### Table of Fermi velocity and formation energy for crystals that contain aluminium

Listed are 6 crystals that contain aluminium with their Fermi velocity and formation energy, as calculated in GPAW 26.7.0 with MS2. The mean atomic mass was derived from the formula alone.

| crystal | mean Fermi velocity (×10⁵ m/s) | mean atomic mass (u) | formation energy (eV/atom) |
|---|---|---|---|
| LiAl2 (fluorite) | 11.354 | 20.3 | 0.2060 |
| Al2Au (antifluorite) | 11.180 | 83.6 | −0.4436 |
| Al2Pt (antifluorite) | 10.100 | 83.0 | −0.8282 |
| AlIr (CsCl type) | 4.757 | 109.6 | −0.9130 |
| TiTaAl2 (Cmmm) | 4.685 | 70.7 | −0.3310 |
| TiAl2W (Cmmm) | 4.378 | 71.4 | −0.1946 |

Of the crystals listed, LiAl2 had the highest Fermi velocity, 11.354 ×10⁵ m/s, and TiAl2W the lowest Fermi velocity, 4.378 ×10⁵ m/s. Across these crystals, the Fermi velocity showed no clear dependence on the mean atomic mass.